Results for crystals with the cubic perovskite structure, band gaps

For 11 crystals with the cubic perovskite structure I computed the band gaps with LDA in Elk, and the results are collected in the table below. Before these calculations, all structures had been relaxed with r2SCAN. The mean atomic mass does not depend on the calculations at all, as it is fixed by the formula.

```
crystal  band gap (eV)  mean atomic mass (u)
BaGeO3            0.00                  51.6
TiPbSe3           0.00                  98.4
NbPbO3            0.00                  69.6
SiPbO3            1.55                  56.7
CsPbI3            1.31                 144.2
CaWO3             0.00                  54.4
CsSnI3            0.36                 126.5
CsCaBr3           4.07                  82.5
KCdI3             0.00                 106.4
CsPbBr3           1.53                 116.0
PbTiO3            1.57                  60.6
```

In this table the mean atomic mass and the band gap show no clear relation to each other. Taking only the 4 crystals that contain caesium, the average band gap is 1.82 eV, compared with 0.45 eV for those that do not.